The minimum direct gaps of 11 crystals that contain antimony follow. They were calculated with Elk 10.4.9, using LDA. Before these calculations, the structures were relaxed with rev-vdW-DF2. The mean atomic mass is not a calculated result. It follows from the formula.

```
crystal      structure  mean atomic mass (u)  minimum direct gap (eV)
BSbN2            P-3m1                    40                    2.221
GeBi2Sb2Te7      P-3m1                   136                    0.208
LiSbO2            P4mm                    40                    1.748
Ge2BiSbTe5        P3m1                   124                    0.396
Ge2SbAsTe5        P3m1                   109                    0.299
Ag2PbSbI          P3m1                   134                    0.526
Ge2Sb2Te5        P-3m1                   114                    0.285
Ge2Sb2S5         P-3m1                    61                    0.317
ScGe2SbTe5        P3m1                   106                    0.442
ScGe2SbSe5        P3m1                    79                    0.625
ScGe2SbS5         P3m1                    52                    0.794
```

There is a negative tendency. Where the minimum direct gap is larger, the mean atomic mass is mostly lower. Not every pair fits. For Ag2PbSbI the minimum direct gap is 0.526 eV and the mean atomic mass is 134 u. For Ge2SbAsTe5 they are 0.299 eV and 109 u. The mean atomic mass of Ag2PbSbI is higher, although its minimum direct gap is larger.

One element moves down its group in the series ScGe2SbS5 0.794 eV, ScGe2SbSe5 0.625 eV, ScGe2SbTe5 0.442 eV. The minimum direct gap decreases at every step. The largest minimum direct gap belongs to BSbN2, at 2.221 eV. The smallest minimum direct gap belongs to GeBi2Sb2Te7, at 0.208 eV. Split the table. The 8 crystals that contain germanium average 0.421 eV in minimum direct gap. The others average 1.498 eV.